The following table holds calculated minimum direct gap, electron affinity and ionisation energy for 9 films with (001) faces. The calculations used LDA and were run in GPAW 26.7.0. The structures entering these calculations are those obtained earlier by relaxation with PBEsol.

| crystal | crystal structure | film | minimum direct gap (eV) | electron affinity (eV) | ionisation energy (eV) |
|---|---|---|---|---|---|
| RbHgSe(001) | – | 7 Å, Rb at the surface | 1.10 | 2.20 | 3.1 |
| KHgSe(001) | – | 7 Å, K at the surface | 1.10 | 2.66 | 3.6 |
| NaSb(001) | P2_1/c | 16.4 Å | 0.76 | 2.99 | 3.6 |
| CaMgO4(001) | P2_1/c | 10.3 Å | 3.17 | 1.85 | 4.9 |
| PtI2(001) | P2_1/c | 10.0 Å | 0.51 | 5.24 | 5.7 |
| MgZnO2(001) | – | 12 Å, Zn at the surface | 1.23 | 5.00 | 6.2 |
| HfO2(001) | – | 10 Å, O at the surface | 3.56 | 2.81 | 6.2 |
| RbCl(001) | rock salt | 9.8 Å | 4.61 | 1.65 | 6.3 |
| MgWO4(001) | P2/c | 9.9 Å | 3.28 | 4.36 | 7.5 |

Crystals with a larger minimum direct gap tend to have a higher ionisation energy as well, though not without exception. Compare RbHgSe(001) and PtI2(001): the first has the larger minimum direct gap, 1.10 eV against 0.51 eV, but its ionisation energy is lower, 3.1 eV against 5.7 eV. No crystal here exceeds RbCl(001) in minimum direct gap, and none falls below PtI2(001).